Here are 8 crystals of space group P4/mmm that contain ruthenium. For each one the table gives the Fermi velocity and volume per atom. These are calculated values, from PBE runs in GPAW.

\begin{tabular}{lrr}
\hline
crystal & mean Fermi velocity (×10⁵ m/s) & volume per atom (Å³) \\
\hline
Ta2RuW & 3.67 & 16.516 \\
RuW & 5.90 & 14.960 \\
PdRu & 3.90 & 14.455 \\
AlRu2W & 4.76 & 14.231 \\
Al2CuRu & 6.47 & 13.520 \\
CoRu2W & 3.92 & 13.484 \\
Ga2CoRu & 3.48 & 13.035 \\
Co2IrRu & 3.95 & 12.426 \\
\hline
\end{tabular}

The Fermi velocity ranges from 3.48 ×10⁵ m/s for Ga2CoRu to 6.47 ×10⁵ m/s for Al2CuRu. The volume per atom says little about the Fermi velocity here. The two do not follow each other in any clear way. Take the averages. The 3 crystals that contain cobalt come to 3.78 ×10⁵ m/s in Fermi velocity, and the rest to 4.94 ×10⁵ m/s.